We calculated the volume per atom and density for 10 crystals that contain iridium with vdW-DF in SIESTA 5.4.2, and the results are listed below.

| crystal | volume per atom (Å³) | density (g/cm³) |
|---|---|---|
| Ir3RuO8 (Immm) | 11.185 | 9.97 |
| IrO2 (rutile) | 11.204 | 11.08 |
| IrWO5 (Amm2) | 13.710 | 7.89 |
| IrRu (R-3m) | 14.607 | 16.67 |
| IrRu (P-3m1) | 14.700 | 16.57 |
| Ti2Cu3IrW2 (I4mm) | 15.109 | 11.63 |
| IrMo (Pmma) | 15.418 | 15.52 |
| CdIr4 (R-3m) | 15.931 | 18.37 |
| LiIn2Ir (Heusler) | 18.394 | 9.68 |
| Ir5Sn7 (I4mm) | 21.808 | 11.37 |

The volume per atom does not follow the density in any clear way for these crystals. To get the density, divide the mean atomic mass (in u) by the volume per atom (in Å³), then multiply by 1.6605. The result is in g/cm³.